Below are density and volume per atom for 15 crystals of space group Cm. The values were computed with PBE, using SIESTA.

```json
[
  {"crystal": "AlIn6Sb2As5", "density (g/cm³)": 5.131, "volume per atom (Å³)": 30.84},
  {"crystal": "Al2GaIn3Sb3As3", "density (g/cm³)": 4.861, "volume per atom (Å³)": 30.13},
  {"crystal": "SiGeSn", "density (g/cm³)": 4.526, "volume per atom (Å³)": 26.84},
  {"crystal": "AlGaIn2As4", "density (g/cm³)": 4.862, "volume per atom (Å³)": 26.73},
  {"crystal": "Si3Sn2", "density (g/cm³)": 4.045, "volume per atom (Å³)": 26.41},
  {"crystal": "Si3Ge8Sn3", "density (g/cm³)": 4.653, "volume per atom (Å³)": 26.03},
  {"crystal": "Si5Ge4SnC2", "density (g/cm³)": 4.194, "volume per atom (Å³)": 18.93},
  {"crystal": "Si4Ge4SnC3", "density (g/cm³)": 4.447, "volume per atom (Å³)": 17.35},
  {"crystal": "Al5Ni2CuPtIr", "density (g/cm³)": 8.074, "volume per atom (Å³)": 14.46},
  {"crystal": "BaCaZrNbO6", "density (g/cm³)": 5.353, "volume per atom (Å³)": 14.19},
  {"crystal": "Ta3NbN4O4", "density (g/cm³)": 7.606, "volume per atom (Å³)": 13.75},
  {"crystal": "TiTa5N3", "density (g/cm³)": 13.789, "volume per atom (Å³)": 13.31},
  {"crystal": "Ta5VN3", "density (g/cm³)": 14.077, "volume per atom (Å³)": 13.08},
  {"crystal": "Hf2Nb3CN4", "density (g/cm³)": 10.194, "volume per atom (Å³)": 11.46},
  {"crystal": "YAl2Ga2N5", "density (g/cm³)": 5.547, "volume per atom (Å³)": 10.55}
]
```

The volume per atom of AlIn6Sb2As5, 30.84 Å³, is the largest in the table. That of YAl2Ga2N5, 10.55 Å³, is the smallest. In most cases, the larger the volume per atom, the lower the density. The tendency does not hold for AlIn6Sb2As5 and Si5Ge4SnC2. Although the volume per atom of AlIn6Sb2As5 (30.84 Å³) is larger than that of Si5Ge4SnC2 (18.93 Å³), its density (5.131 g/cm³) is higher than that of Si5Ge4SnC2 (4.194 g/cm³). Mean atomic mass: 95.29 u for AlIn6Sb2As5, 47.81 u for Si5Ge4SnC2. This explains why AlIn6Sb2As5 is denser than Si5Ge4SnC2 even though its volume per atom is larger, because density equals mean atomic mass over volume per atom. The mean volume per atom is 29.23 Å³ among the 3 crystals that contain indium and 17.20 Å³ among the others.

Calculations of this kind do not determine which crystals can be made. Some of those listed exist only on paper.